For this exercise we take 10 point defects in crystals that contain arsenic and tabulate their defect formation energy, outward shift of the neighbours, maximum shift of a host atom and maximum gap near the Fermi level, values that were calculated with PBEsol using VASP 6.6.1.

| crystal | crystal structure | defect | defect formation energy (eV) | mean outward shift of neighbours (Å) | max. shift of a host atom (Å) | max. gap near the Fermi level (eV) |
|---|---|---|---|---|---|---|
| Al3SbAs2 | Imm2 | As-on-Al antisite (next to 2 As and 2 Sb), cell of 30 atoms | 1.7 | 0.1 | 0.18 | 0.290 |
| Al5In2As7 | I-4m2 | Al-on-As antisite (site 4 of 4), cell of 28 atoms | 3.5 | 0.1 | 0.10 | 0.309 |
| Ga2AsP | R3m | Ga-on-P antisite (site 1 of 2), cell of 32 atoms | 2.1 | 0.1 | 0.08 | 0.311 |
| Al3GaAs2P2 | Cm | Al-on-Ga antisite, cell of 32 atoms | -0.3 | 0.0 | 0.01 | 1.317 |
| AlGa5As4P2 | Pm | P-on-As antisite (site 3 of 4), cell of 24 atoms | -0.2 | -0.1 | 0.07 | 0.972 |
| Al2Ga2AsP3 | Amm2 | P-on-As antisite, cell of 32 atoms | -0.3 | -0.1 | 0.07 | 1.302 |
| Al2AsP | Pm | P vacancy (site 1 of 3), cell of 23 atoms | 3.9 | -0.2 | 0.43 | 0.280 |
| Sb3AsSe3 | R3m | As vacancy, cell of 27 atoms | 1.3 | -0.2 | 1.11 | 0.316 |
| Al4Ga2As3P3 | Pm | Al vacancy (site 2 of 4), cell of 23 atoms | 3.9 | -0.2 | 0.28 | 0.999 |
| Si3As4 | P-43m | Si vacancy, cell of 27 atoms | 1.0 | -0.6 | 0.83 | 0.358 |

As a rule, though not without exceptions, a larger maximum gap near the Fermi level goes together with a lower defect formation energy in this table. One exception is the Al vacancy in Al4Ga2As3P3 compared with the As-on-Al antisite in Al3SbAs2. Its maximum gap near the Fermi level of 0.999 eV exceeds the 0.290 eV of the As-on-Al antisite in Al3SbAs2, while its defect formation energy of 3.9 eV is higher than the 1.7 eV of the As-on-Al antisite in Al3SbAs2. The maximum gap near the Fermi level is largest for the Al-on-Ga antisite in Al3GaAs2P2, at 1.317 eV, and smallest for the P vacancy in Al2AsP, at 0.280 eV.

Each defect is neutral, and its energy is calculated for atoms exchanged with the pure elements.